Calculations with PBE in Quantum ESPRESSO 7.5 provide the formation energy and band gap of 9 crystals of four elements, which are set out in the table below.

| crystal | structure | formation energy (eV/atom) | band gap (eV) |
|---|---|---|---|
| AlIn4AsP4 | Imm2 | -0.3000 | 0.546 |
| Fe2Ni4CuPt | P2/m | -0.0230 | 0.000 |
| SrTi2PbO6 | Cmcm | -2.7186 | 1.546 |
| MgVPCl | P4/mmm | -0.4710 | 0.000 |
| InCoAu2Sn | P3m1 | 0.1273 | 0.000 |
| Sn2BiSbO7 | Imma | -1.3499 | 2.038 |
| SnPb6Te6Se | R3m | -0.4153 | 0.585 |
| KLaCrO4 | Cmmm | -2.3663 | 0.000 |
| ZrHfNb2O8 | P422 | -2.8738 | 0.000 |

Within this set, InCoAu2Sn has the highest formation energy, at 0.1273 eV/atom, whereas ZrHfNb2O8 has the lowest formation energy, at -2.8738 eV/atom. The band gap offers little guidance as to the formation energy here, since the two show no clear connection across the table. The mean formation energy is -2.3272 eV/atom among the 4 crystals that contain oxygen and -0.2164 eV/atom among those that do not. With PBE, band gaps generally come out smaller than in measurements.